Table of ionisation energy, electron affinity, maximum atomic spin moment and energy above the bulk for sheets that contain chromium

The table lists the ionisation energy, electron affinity, maximum atomic spin moment and energy above the bulk of 8 sheets that contain chromium, calculated with PBE+D3(BJ) in VASP 6.6.1.

```
crystal             form  ionisation energy (eV)  electron affinity (eV)  max. spin moment of an atom (μB)  energy above the bulk (J/m²)
Mn2CrO6     single layer                    7.27                    7.18                             2.808                          0.26
CrGeTe3     single layer                    4.80                    4.59                             3.015                          0.44
CrSiTe3     single layer                    4.83                    4.46                             3.024                          0.43
Cr2SiGeTe6      4 layers                    4.84                    4.59                             3.026                          0.46
CrMoGe2Te6  single layer                    4.86                    4.82                             3.075                          0.48
TiCrI6      single layer                    4.76                    4.72                             3.117                          0.27
CrBr2       single layer                    4.76                    4.32                             3.676                          0.25
CrI2        single layer                    4.45                    4.27                             3.683                          0.28
```

With 3.683 μB, the maximum atomic spin moment of CrI2 is the largest in the table. The maximum atomic spin moment of Mn2CrO6, 2.808 μB, is the smallest. As a tendency, a higher ionisation energy goes with a smaller maximum atomic spin moment. A few crystals may depart from it.

An exception can be seen in CrMoGe2Te6 and CrGeTe3. With an ionisation energy of 4.86 eV against 4.80 eV, CrMoGe2Te6 has the higher ionisation energy, and still its maximum atomic spin moment is larger: 3.075 μB against 3.015 μB for CrGeTe3. The ionisation energy of CrGeTe3 (4.80 eV) is close to that of CrBr2 (4.76 eV). Their maximum atomic spin moment, however, differs clearly, at 3.015 μB against 3.676 μB.